Crystals of three elements: transverse speed of sound and maximum atomic spin moment

The 7 crystals of three elements in the following table are characterised by their transverse speed of sound and maximum atomic spin moment, each value being the result of a calculation with PBEsol in the unnamed plane-wave code.

```
crystal,transverse speed of sound (km/s),max. spin moment of an atom (μB)
IrWO4 (I4_1md),2.69,0.5
LiNiO2 (R-3m),2.74,0.8
Fe6Ge2C (P-62m),3.08,2.2
AlFe2Sn (R-3m),3.42,0.3
GdScO3 (Pnma),3.54,6.8
Ti2Al5Ag (Amm2),3.74,0.2
NbCrN2 (Fd-3m),3.97,1.9
```

The largest maximum atomic spin moment in the table belongs to GdScO3 and the smallest to Ti2Al5Ag, the two values being 6.8 μB and 0.2 μB. The maximum atomic spin moment and the transverse speed of sound of these crystals do not appear to be related in any clear way.